**Table of Fermi velocity and density of states near the Fermi level: crystals of three elements**

Here we compare 14 crystals of three elements by their Fermi velocity and density of states near the Fermi level. The values are not measured but calculated, with LDA in GPAW. The crystal structures had been relaxed beforehand with another method, PBE. The column for mean atomic mass is included for comparison. It is fixed by the formula rather than obtained from the calculations.

```
crystal,mean Fermi velocity (×10⁵ m/s),mean atomic mass (u),DOS within 0.2 eV of the Fermi level (states/eV per atom)
Al2CuAg (P4/mmm),9.3,56.34,0.35
LiAgSn2 (P-3m1),9.2,88.06,0.39
TaWC2 (R-3m),7.2,97.20,0.39
MgSiP2 (R-3m),5.7,28.58,0.40
NbMoN2 (P-3m1),5.9,54.22,0.40
Al2CoRh (P4/mmm),3.1,53.95,0.44
GaCuO2 (P3m1),1.4,41.32,0.45
Ga2CoAg (Amm2),5.2,76.56,0.50
NbVN2 (P3m1),2.6,42.97,0.57
Ca2ZnSn (Amm2),4.2,66.06,0.62
TaAlCo2 (P4/mmm),3.6,81.45,0.75
NbCrC2 (R-3m),2.7,42.23,0.76
Cu2SeS (P3m1),4.1,59.53,0.80
Co2NiRh (P3m1),2.7,69.87,1.26
```

The highest density of states near the Fermi level in the table belongs to Co2NiRh, at 1.26 states/eV per atom, and the lowest to Al2CuAg, at 0.35 states/eV per atom. By and large, the density of states near the Fermi level falls as the Fermi velocity rises in this table, so that a higher Fermi velocity usually means a lower density of states near the Fermi level.

Compare Cu2SeS with GaCuO2. The Fermi velocity of Cu2SeS is 4.1 ×10⁵ m/s, that of GaCuO2 1.4 ×10⁵ m/s, and yet the density of states near the Fermi level of Cu2SeS (0.80 states/eV per atom) is higher than that of GaCuO2 (0.45 states/eV per atom). Another counter-example is provided by Ca2ZnSn and Al2CoRh. Of the two, Ca2ZnSn has the higher Fermi velocity (4.2 ×10⁵ m/s against 3.1 ×10⁵ m/s), but its density of states near the Fermi level (0.62 states/eV per atom) is higher than that of Al2CoRh (0.44 states/eV per atom). Averaged over the 4 crystals that contain cobalt, the density of states near the Fermi level is 0.74 states/eV per atom. Over the remaining crystals it is 0.51 states/eV per atom.